# Band gap and bulk modulus for a set of crystals of space group Cm

For 20 crystals of space group Cm, the band gap and bulk modulus given below were obtained from PBEsol calculations carried out in the unnamed code.

| crystal | band gap (eV) | bulk modulus (GPa) |
|---|---|---|
| Ti3VO8 | 0.0 | 195.3 |
| Ga6PN5 | 0.5 | 130.9 |
| Sc2AlGaN4 | 0.9 | 216.2 |
| In3Sn | 0.0 | 39.2 |
| Mg2Cd3Te3Se2 | 1.1 | 42.5 |
| Al2Ga2SbAs2P | 0.5 | 67.8 |
| Cu2HgGeTeSeS2 | 0.0 | 67.0 |
| CdAg2SnTe3S | 0.0 | 47.1 |
| WMoSiGe3 | 0.0 | 195.3 |
| CrPd3Pt | 0.0 | 199.3 |
| In3Ag3TeSe5 | 0.0 | 68.3 |
| AlIn5As2N4 | 0.0 | 95.7 |
| ZnHg3Te2SeS | 0.0 | 49.3 |
| Si3SnC2 | 0.0 | 127.5 |
| SiGe3Sn2N8 | 1.1 | 214.5 |
| In3Ag3Te5Se | 0.0 | 62.5 |
| Ge7Sn | 0.0 | 62.3 |
| TaAg3Pt | 0.0 | 171.5 |
| Al5Ga3As4N4 | 0.0 | 96.3 |
| ZnInCuSe3 | 0.0 | 63.2 |

No clear relation between bulk modulus and band gap is apparent in this table. The mean bulk modulus is 179.1 GPa for the 3 crystals that contain silicon and 98.5 GPa for all other crystals in the table.